## Computed minimum optical phonon frequency, static permittivity and maximum zone-centre phonon frequency without LO shift for crystals of two elements

So we have 10 crystals of two elements. For each, the table shows the minimum optical phonon frequency, static permittivity and maximum zone-centre phonon frequency without LO shift, calculated with PBE+D3(BJ). The code was ABINIT 10.8.3.

| crystal | min. optical phonon at Γ (cm⁻¹) | static relative permittivity | max. phonon at Γ, no LO shift (cm⁻¹) |
|---|---|---|---|
| SiS2 (Ibam) | 83.8 | 5.5 | 612.7 |
| SiS2 (I-42d) | 125.7 | 7.9 | 542.1 |
| MgCl2 (CdI2 type) | 158.4 | 5.4 | 349.2 |
| SnS2 (CdI2 type) | 199.9 | 15.8 | 331.3 |
| MgBr2 (CdI2 type) | 94.3 | 6.2 | 304.4 |
| MgI2 (CdI2 type) | 66.3 | 7.6 | 267.1 |
| BiCl3 (C2/m) | 30.4 | 10.7 | 239.2 |
| BiBr3 (C2/m) | 34.4 | 11.1 | 164.7 |
| BiI3 (C2/m) | 31.3 | 12.5 | 137.3 |
| PbI2 (CdI2 type) | 61.7 | 16.2 | 111.7 |

Now compare the static permittivity with the maximum zone-centre phonon frequency without LO shift. A higher static permittivity mostly comes with a lower maximum zone-centre phonon frequency without LO shift. But look at SnS2 and BiCl3. SnS2 has the higher static permittivity, 15.8 against 10.7. Yet its maximum zone-centre phonon frequency without LO shift is higher: 331.3 cm⁻¹ against 239.2 cm⁻¹.

There are 3 crystals here that contain magnesium. On average their static permittivity is 6.4, against 11.4 for the remaining ones. Here's a pair worth a look. Static permittivity: 5.5 for SiS2 (Ibam), 5.4 for MgCl2. Close. Maximum zone-centre phonon frequency without LO shift: 612.7 cm⁻¹ and 349.2 cm⁻¹. Not close.